## Films that contain platinum compared by work function, surface energy, mean nearest-neighbour distance and density of states near the Fermi level

Here we compare 13 films that contain platinum by their work function, surface energy, mean nearest-neighbour distance and density of states near the Fermi level. All values come from calculations with PBEsol in GPAW.

| crystal | crystal structure | film | work function (eV) | surface energy (J/m²) | mean nearest-neighbour distance (Å) | DOS within 0.2 eV of the Fermi level (states/eV per atom) |
|---|---|---|---|---|---|---|
| PtBi2(100) | I4/mmm | 8.5 Å | 4.5 | 0.685 | 2.8426 | 0.48 |
| PtPb(10-10) | NiAs type | 14.9 Å | 4.1 | 0.813 | 2.7594 | 0.56 |
| PtSn4(001) | Ccce | 9.6 Å | 4.4 | 0.790 | 2.6830 | 0.56 |
| BaPtAs(001) | P2_13 | 6.7 Å | 3.4 | 0.759 | 2.6553 | 0.33 |
| PtRu(110) | P4/mmm | 5.7 Å | 5.2 | 2.765 | 2.6486 | 1.37 |
| TaAl2Pt(010) | Pmc2_1 | 11.3 Å | 4.1 | 2.503 | 2.6450 | 0.78 |
| Al4Pt(110) | I4/m | 8.8 Å | 4.4 | 0.773 | 2.5531 | 0.39 |
| ZrPtSi2(010) | Pmc2_1 | 20.8 Å | 3.1 | 2.532 | 2.5434 | 0.61 |
| Pd5PtGe3(010) | Amm2 | 17.3 Å | 4.8 | 1.538 | 2.4901 | 0.27 |
| Al4CuPt(11-20) | R-3m | 8.2 Å | 4.5 | 1.486 | 2.4719 | 0.42 |
| TiPtSi2(100) | Pmn2_1 | 5.3 Å | 4.5 | 1.941 | 2.4666 | 0.92 |
| Pt2Ge3(100) | Pnma | 8.2 Å | 4.9 | 1.881 | 2.4632 | 0.59 |
| CoPtSiGe(100) | Pmn2_1 | 8.7 Å | 4.8 | 2.018 | 2.3168 | 0.60 |

The density of states near the Fermi level ranges from 0.27 states/eV per atom for Pd5PtGe3(010) to 1.37 states/eV per atom for PtRu(110). In most cases, a crystal with a higher surface energy also shows a higher density of states near the Fermi level. Compare Pd5PtGe3(010) with PtBi2(100): the surface energy is 1.538 J/m² for Pd5PtGe3(010) and 0.685 J/m² for PtBi2(100), while the density of states near the Fermi level is 0.27 states/eV per atom and 0.48 states/eV per atom. So the crystal with the higher surface energy here has the lower density of states near the Fermi level. Another exception comes from ZrPtSi2(010) and TiPtSi2(100). The surface energy of ZrPtSi2(010) is higher (2.532 J/m² versus 1.941 J/m²), yet ZrPtSi2(010) has a lower density of states near the Fermi level than TiPtSi2(100), with 0.61 states/eV per atom compared with 0.92 states/eV per atom.